Results for crystals that contain selenium: transverse speed of sound and mean nearest-neighbour distance

For each of 14 crystals that contain selenium, the workflow calculated the transverse speed of sound and mean nearest-neighbour distance with PET-MAD-S 1.6, using UPET. The results are collected in the following table.

\begin{tabular}{lrrr}
\hline
crystal & structure & transverse speed of sound (km/s) & mean nearest-neighbour distance (Å) \\
\hline
Pb6Te3Se2S & Cm & 1.663 & 3.108 \\
ThGeSe & I4/mmm & 2.504 & 2.993 \\
Sn3SeS2 & P-3m1 & 2.246 & 2.933 \\
Sn2Pb4TeSe2S3 & Cm & 1.616 & 2.860 \\
Cs2Rb2Se3S3 & Cm & 1.517 & 2.719 \\
ZnCd2Se3 & I-4m2 & 1.898 & 2.562 \\
ZnAg2GeTe2Se2 & P1 & 1.624 & 2.529 \\
MgZnSe2 & P-6m2 & 2.150 & 2.521 \\
ZnCdSe2 & R3m & 1.924 & 2.505 \\
Mg3Zn5CdSe9 & P31m & 2.243 & 2.487 \\
Cu2AgSbSe4 & I-42m & 1.636 & 2.458 \\
Mg4Ga2Ag2Se7S & Pm & 2.021 & 2.445 \\
Ga2TeSeS & Cc & 2.118 & 2.390 \\
Zn3CdSeS3 & Amm2 & 2.388 & 2.390 \\
\hline
\end{tabular}

In this table, mean nearest-neighbour distance and transverse speed of sound show no clear relation to each other. The crystals ZnAg2GeTe2Se2 and MgZnSe2 have nearly the same mean nearest-neighbour distance (2.529 Å and 2.521 Å) but clearly different values of transverse speed of sound, 1.624 km/s and 2.150 km/s respectively.

Whether every crystal listed here can actually be made is not something these calculations reveal, and some are known only as hypothetical structures.